Shear modulus, mean nearest-neighbour distance, bulk modulus and density of elemental crystals, computed values

All shear modulus, mean nearest-neighbour distance, bulk modulus and density values for the 11 elemental crystals below were calculated in VASP at the PBE+rVV10L level.

```
crystal  structure  shear modulus (GPa)  mean nearest-neighbour distance (Å)  bulk modulus (GPa)  density (g/cm³)
Ru             fcc                196.1                               2.6861               319.5             12.2
Rh             fcc                161.4                               2.6979               270.3             12.3
Pt             fcc                 58.9                               2.7959               261.9             21.0
Fe             fcc                147.1                               2.4531               216.9              8.9
Ni             fcc                 98.0                               2.4766               205.9              9.1
Ta             bcc                 67.9                               2.8670               200.6             16.6
Cu             fcc                 53.4                               2.5562               147.4              8.9
Ag             fcc                 30.9                               2.9074               101.8             10.3
Bi           Pm-3m                 16.8                               3.2563                49.7             10.1
Te          P3_221                 19.7                               2.9154                30.3              6.3
Se          P3_221                 14.0                               2.4396                21.2              5.1
```

Of all the crystals in the table, Ru shows the highest shear modulus (196.1 GPa) and Se the lowest (14.0 GPa). The bulk modulus and the shear modulus tend to rise together: where the bulk modulus is higher, the shear modulus is mostly higher too. Pt and Ni go against this: Pt has the higher bulk modulus of the two (261.9 GPa against 205.9 GPa), yet its shear modulus is lower (58.9 GPa against 98.0 GPa).